The table below gives the defect formation energy and maximum shift of a host atom of 11 point defects in crystals that contain indium, calculated with PET-OMat-S+D3(BJ) in UPET 0.3.1.

\begin{tabular}{lrrrr}
\hline
crystal & crystal structure & defect & defect formation energy (eV) & max. shift of a host atom (Å) \\
\hline
GaInAs2 & P3m1 & As vacancy (next to 4 In), cell of 31 atoms & 1.894 & 0.41 \\
AlGaIn2O6 & P-6m2 & Li interstitial, cell of 31 atoms & 0.056 & 0.15 \\
GaIn2Sb2As & Pm & In-on-As antisite (next to 2 Ga and 2 In), cell of 24 atoms & 1.389 & 0.18 \\
Ga3In5Se5S3 & Cm & Se vacancy (site 4 of 5), cell of 31 atoms & 2.575 & 0.90 \\
InN & wurtzite & N vacancy, cell of 35 atoms & 1.156 & 0.07 \\
Ga3InTe4 & P3m1 & Te vacancy (site 1 of 4), cell of 31 atoms & 1.713 & 0.42 \\
GaInSeS & P-6m2 & Ga interstitial, cell of 33 atoms & 0.937 & 0.23 \\
GaIn3N4 & P3m1 & In-on-Ga antisite, cell of 32 atoms & 0.669 & 0.15 \\
AlIn3S6 & R3 & S vacancy (site 1 of 2), cell of 29 atoms & 2.250 & 1.12 \\
Al3In3Sb4As2 & P3m1 & As-on-Sb antisite (site 2 of 4), cell of 48 atoms & -0.402 & 0.15 \\
AlGa2In3P6 & P3m1 & Ga-on-In antisite (site 3 of 3), cell of 36 atoms & -0.539 & 0.18 \\
\hline
\end{tabular}

The highest defect formation energy in the table belongs to the Se vacancy in Ga3In5Se5S3, at 2.575 eV, and the lowest to the Ga-on-In antisite in AlGa2In3P6, at -0.539 eV. Crystals with a higher defect formation energy tend to have a larger maximum shift of a host atom as well. The tendency does not hold for the N vacancy in InN and the Ga-on-In antisite in AlGa2In3P6. Here the crystal with the higher defect formation energy, the N vacancy in InN (1.156 eV against -0.539 eV), has the smaller maximum shift of a host atom (0.07 Å against 0.18 Å). Taking the 3 crystals that contain sulfur separately gives a mean defect formation energy of 1.921 eV, while the remaining crystals average 0.742 eV.

The defects are neutral, and their energies are for atoms exchanged with the pure elements.